We calculated the volumes per atom of 10 crystals of two elements with MACE-MPA-0 in MACE and give the results in the table. The mean atomic mass is not a calculated result. It follows directly from the formula.

```json
[
  {"crystal": "SiO2 (Pccn)", "mean atomic mass (u)": 20.03, "volume per atom (Å³)": 14.0},
  {"crystal": "Ta2Ni (I4/mcm)", "mean atomic mass (u)": 140.20, "volume per atom (Å³)": 15.7},
  {"crystal": "MnPd (NiAs type)", "mean atomic mass (u)": 80.68, "volume per atom (Å³)": 15.4},
  {"crystal": "Cu3Sn (Fm-3m)", "mean atomic mass (u)": 77.34, "volume per atom (Å³)": 14.5},
  {"crystal": "PtSn4 (Ccce)", "mean atomic mass (u)": 133.98, "volume per atom (Å³)": 24.5},
  {"crystal": "MoSi (Cmmm)", "mean atomic mass (u)": 62.02, "volume per atom (Å³)": 14.2},
  {"crystal": "Nb3Ni (Cu3Au type)", "mean atomic mass (u)": 84.35, "volume per atom (Å³)": 16.4},
  {"crystal": "OsO2 (rutile)", "mean atomic mass (u)": 74.08, "volume per atom (Å³)": 10.9},
  {"crystal": "VCo3 (I4/mmm)", "mean atomic mass (u)": 56.94, "volume per atom (Å³)": 11.1},
  {"crystal": "Ti2Cu (I4/mmm)", "mean atomic mass (u)": 53.09, "volume per atom (Å³)": 15.3}
]
```

As a tendency, the crystals with the larger volumes per atom are also those with the higher mean atomic masses, with some exceptions. One case against the tendency: Ti2Cu has a volume per atom of 15.3 Å³ and OsO2 one of 10.9 Å³, but the mean atomic mass of Ti2Cu (53.09 u) is lower than that of OsO2 (74.08 u). The volume per atom is largest for PtSn4 (24.5 Å³) and smallest for OsO2 (10.9 Å³). A similar volume per atom does not mean a similar mean atomic mass: Ta2Ni and MnPd have volumes per atom of 15.7 Å³ and 15.4 Å³ but mean atomic masses of 140.20 u and 80.68 u.